**Results for crystals of space group I4/mmm: volume per atom and maximum zone-centre phonon frequency without LO shift**

For 21 crystals of space group I4/mmm, volume per atom and maximum zone-centre phonon frequency without LO shift were calculated with PET-MAD-S 1.6 in UPET 0.3.1. The table sums up what came out. Keep in mind that the mean atomic mass is taken from the formula rather than calculated.

```
crystal     mean atomic mass (u)  volume per atom (Å³)  max. phonon at Γ, no LO shift (cm⁻¹)
TiNb2CN2                      46                 10.68                                 691.2
Zr2NbMo2C5                    53                 11.55                                 660.4
Ba3PdO4                       73                 18.07                                 617.3
HfTi2N3                       53                 10.38                                 576.5
Hf5C2N3                       96                 11.98                                 557.2
Li3AuF4                       37                 11.46                                 549.2
K2HgCl2F2                     55                 27.39                                 418.1
SrAg2Si2                      72                 20.23                                 407.6
VAl3                          33                 14.40                                 402.1
LuNi2Si2                      70                 14.23                                 392.8
Bi2TeO2                      116                 20.32                                 392.6
Cd2PbF6                       61                 14.31                                 382.1
ScZn4                         61                 15.88                                 274.9
Sn4PbS5                       84                 25.19                                 223.3
Ag5Cl4F                       70                 21.47                                 220.7
Zr3Ag                         95                 21.22                                 198.2
K3Na2Br5                      56                 32.37                                 168.2
Cs3Na2Br5                     84                 40.70                                 158.7
ZnAu2Sb2                     141                 22.84                                 156.9
ZnPb2TeSe2                   128                 27.70                                 147.0
GaPb4                        180                 29.01                                 107.8
```

- Sorting by maximum zone-centre phonon frequency without LO shift mostly sorts by volume per atom in reverse: crystals with a higher maximum zone-centre phonon frequency without LO shift generally show a smaller volume per atom.
- K2HgCl2F2 goes against this: its maximum zone-centre phonon frequency without LO shift is higher than that of ScZn4 (418.1 cm⁻¹ against 274.9 cm⁻¹), yet its volume per atom is larger (27.39 Å³ against 15.88 Å³).
- TiNb2CN2 comes out on top for maximum zone-centre phonon frequency without LO shift with 691.2 cm⁻¹, while GaPb4 sits at the bottom with 107.8 cm⁻¹.